Collected here are 6 crystals of space group P312 together with their lattice parameter a and refractive index, as calculated in the unnamed code with r2SCAN.

<table>
<tr><th>crystal</th><th>a (Å)</th><th>long-wavelength refractive index</th></tr>
<tr><td>MgSnPbBr6</td><td>7.228</td><td>2.15</td></tr>
<tr><td>SrPtTeO6</td><td>5.231</td><td>2.01</td></tr>
<tr><td>CaBiAsO6</td><td>5.204</td><td>1.99</td></tr>
<tr><td>SrBiAsO6</td><td>5.243</td><td>1.95</td></tr>
<tr><td>BaBiAsO6</td><td>5.277</td><td>1.95</td></tr>
<tr><td>SrBiSbO6</td><td>5.434</td><td>1.91</td></tr>
</table>

- The refractive index does not follow the lattice parameter a in any clear way here.
- The lattice parameter a rises step by step along CaBiAsO6 5.204 Å, SrBiAsO6 5.243 Å, BaBiAsO6 5.277 Å, where one element is replaced by the next one down its group.
- The mean lattice parameter a is 5.241 Å for the 3 crystals that contain arsenic and 5.964 Å for those that do not.
- The lattice parameter a ranges from 5.204 Å for CaBiAsO6 up to 7.228 Å for MgSnPbBr6.

Calculations like these cannot confirm that every one of these crystals is obtainable, and a number of them exist only on paper.